**Calculated density and mean nearest-neighbour distance of crystals of space group Pm**

This table collects calculated density and mean nearest-neighbour distance for 14 crystals of space group Pm, obtained with PBEsol in GPAW. Mean atomic masses are taken from the formulas, while all other values are calculated.

```
crystal     density (g/cm³)  mean nearest-neighbour distance (Å)  mean atomic mass (u)
CsRbGe2Br6             3.95                                 2.71                    84
SiGe                   3.90                                 2.39                    50
Al4AsP3                2.71                                 2.38                    34
Ge2SnN4                5.56                                 1.87                    46
ZrTi2TaSi4             6.49                                 2.50                    60
V2W2Si5Ge3             8.41                                 2.55                    69
Ti5NiSiPbB             6.78                                 2.42                    60
Si2GeSnC4              5.07                                 1.93                    37
GaInSbAs               5.58                                 2.56                    95
Ti2CoCu                6.85                                 2.53                    55
AuPt                  20.19                                 2.79                   196
Pt4Si3Ge3             10.84                                 2.43                   108
ZrTiSiGe               6.03                                 2.58                    60
Ru2W2Si7Ge             8.64                                 2.50                    70
```

Where the mean nearest-neighbour distance is larger, the mean atomic mass is usually higher too. Compare ZrTiSiGe and Pt4Si3Ge3: the mean nearest-neighbour distance is 2.58 Å for ZrTiSiGe and 2.43 Å for Pt4Si3Ge3, yet the mean atomic mass of ZrTiSiGe, 60 u, is lower than that of Pt4Si3Ge3, 108 u. The largest mean nearest-neighbour distance in the table belongs to AuPt (2.79 Å), the smallest to Ge2SnN4 (1.87 Å).